Computed Poisson's ratio and c-axis phonon-limited electron mobility at 300 K of some crystals of space group R-3m

The table collects calculated Poisson's ratio and c-axis phonon-limited electron mobility at 300 K for 10 crystals of space group R-3m. The method was PBEsol, and the program Quantum ESPRESSO 7.5. Mobilities combine HSE06 bands (VASP) with GGA electron–phonon couplings (Quantum ESPRESSO).

| crystal | Poisson's ratio | c-axis phonon-limited electron mobility at 300 K (cm²/(V s)) |
|---|---|---|
| CdGeN2 | 0.3092 | 1016 |
| KInS2 | 0.2742 | 125 |
| MgCdSe2 | 0.2736 | 170 |
| NaBiS2 | 0.2501 | 23 |
| RbYS2 | 0.2430 | 28 |
| LiScS2 | 0.2255 | 59 |
| ScAlN2 | 0.2198 | 541 |
| ScAl2GaN4 | 0.2135 | 171 |
| Sr2HN | 0.2128 | 59 |
| GaAlN2 | 0.2086 | 596 |

The highest Poisson's ratio in the table belongs to CdGeN2, at 0.3092, and the lowest to GaAlN2, at 0.2086. The c-axis phonon-limited electron mobility at 300 K and the Poisson's ratio of these crystals do not appear to be related in any clear way. Although MgCdSe2 and ScAl2GaN4 are almost alike in c-axis phonon-limited electron mobility at 300 K (170 cm²/(V s) against 171 cm²/(V s)), they are clearly apart in Poisson's ratio, with 0.2736 and 0.2135.